**Young's modulus and static permittivity for a set of crystals of two elements**

The table below lists the calculated Young's modulus and static permittivity of 7 crystals of two elements. All values were obtained with PBE in VASP.

| crystal | structure | Young's modulus (GPa) | static relative permittivity |
|---|---|---|---|
| Li3As | P6_3/mmc | 70 | 12.3 |
| BaBr2 | fluorite | 24 | 8.7 |
| HfO2 | P4_2/nmc | 133 | 179.3 |
| KF | rock salt | 42 | 6.4 |
| MgSe | rock salt | 102 | 19.3 |
| Y2O3 | P-3m1 | 117 | 21.8 |
| SnO2 | Fd-3m | 40 | 7.5 |

There is a general tendency for the Young's modulus to be higher in crystals whose static permittivity is higher. Not every pair follows the rule. For BaBr2 the static permittivity is 8.7 and for KF it is 6.4, yet the Young's modulus of BaBr2 (24 GPa) is lower than that of KF (42 GPa). Of all entries, KF shows the lowest static permittivity, 6.4, and HfO2 the highest, 179.3.